## Calculated values of Drude plasma energy, product of resistivity and mean free path and mean nearest-neighbour distance for crystals of two elements

For 7 crystals of two elements, the Drude plasma energy, product of resistivity and mean free path and mean nearest-neighbour distance were calculated with PBEsol using GPAW. The results are tabulated below. Unlike the other columns, the mean atomic mass came from the formula rather than from the calculations.

| crystal | structure | Drude plasma energy (eV) | resistivity × mean free path (×10⁻¹⁶ Ω m²) | mean nearest-neighbour distance (Å) | mean atomic mass (u) |
|---|---|---|---|---|---|
| NaHg2 | P6/mmm | 6.669 | 12.97 | 3.000 | 141.4 |
| LiHg2 | P6/mmm | 7.101 | 11.75 | 2.886 | 136.0 |
| CuAu | Pmma | 8.460 | 7.88 | 2.648 | 130.3 |
| Hf2C | R-3m | 4.123 | 13.62 | 2.257 | 123.0 |
| AgMo3 | P4/mmm | 4.934 | 8.74 | 2.630 | 98.9 |
| AlAg | I4_1/amd | 7.978 | 8.56 | 2.815 | 67.4 |
| ZrAl | P4/mmm | 5.384 | 9.46 | 2.968 | 59.1 |

Where the Drude plasma energy was higher, the product of resistivity and mean free path was usually smaller. NaHg2 (Drude plasma energy 6.669 eV, product of resistivity and mean free path 12.97 ×10⁻¹⁶ Ω m²) and AgMo3 (Drude plasma energy 4.934 eV, product of resistivity and mean free path 8.74 ×10⁻¹⁶ Ω m²) did not fit: the crystal with the higher Drude plasma energy had the larger product of resistivity and mean free path.